The table below lists the band gap, mean nearest-neighbour distance and density of 11 crystals that contain gallium, all calculated with r2SCAN in VASP 6.6.1.

```
crystal           structure  band gap (eV)  mean nearest-neighbour distance (Å)  density (g/cm³)
GaBPN                Pmn2_1            1.2                                1.772              4.4
AlGaO3                 Pnma            3.6                                1.830              5.2
VGaO2                  R-3m            0.0                                2.009              5.8
GaBP2                 P-4m2            0.7                                2.113              3.8
AlGaAg2S4             I-42m            1.5                                2.343              4.3
VGa2                 P6/mmm            0.0                                2.548              7.4
GaAgSe2                P3m1            0.4                                2.577              6.4
GaInSbAs               Ima2            0.0                                2.587              5.5
GaRu3            Cu3Au type            0.0                                2.691             11.2
CsGaCl3    cubic perovskite            0.0                                2.786              3.8
GaInSe2                R-3m            0.0                                2.847              6.0
```

Of all entries, GaBPN has the smallest mean nearest-neighbour distance at 1.772 Å, whereas GaInSe2 reaches 2.847 Å, the largest mean nearest-neighbour distance listed. Crystals with a larger band gap tend to have a smaller mean nearest-neighbour distance. An exception is GaAgSe2: its band gap (0.4 eV) is larger than that of VGaO2 (0.0 eV), yet its mean nearest-neighbour distance, 2.577 Å, is larger than that of VGaO2 (2.009 Å).